Below are PBE results for 6 crystals that contain titanium. The calculations were run in Quantum ESPRESSO and give the density of states near the Fermi level, Fermi velocity and mean nearest-neighbour distance of each crystal.

```
crystal   structure  DOS within 0.2 eV of the Fermi level (states/eV per atom)  mean Fermi velocity (×10⁵ m/s)  mean nearest-neighbour distance (Å)
TiNb      CsCl type                                                        2.0                            3.77                                 2.83
TiTaPtRu       Pmmm                                                        1.0                            4.18                                 2.75
TiSn          P-3m1                                                        0.9                            2.63                                 2.77
TiNbCo2      P4/mmm                                                        0.7                            3.12                                 2.55
TiPbN2        P-6m2                                                        0.7                            2.90                                 2.23
TiBeB         P-6m2                                                        0.4                            4.79                                 2.08
```

There is a tendency for density of states near the Fermi level and mean nearest-neighbour distance to move in the same direction. Crystals with a higher density of states near the Fermi level mostly show a larger mean nearest-neighbour distance. The trend does not hold for TiTaPtRu and TiSn. TiTaPtRu has a higher density of states near the Fermi level than TiSn (1.0 states/eV per atom and 0.9 states/eV per atom). Its mean nearest-neighbour distance of 2.75 Å is still smaller than the 2.77 Å of TiSn. Of all crystals listed, TiNb has the largest mean nearest-neighbour distance (2.83 Å). TiBeB has the smallest mean nearest-neighbour distance (2.08 Å).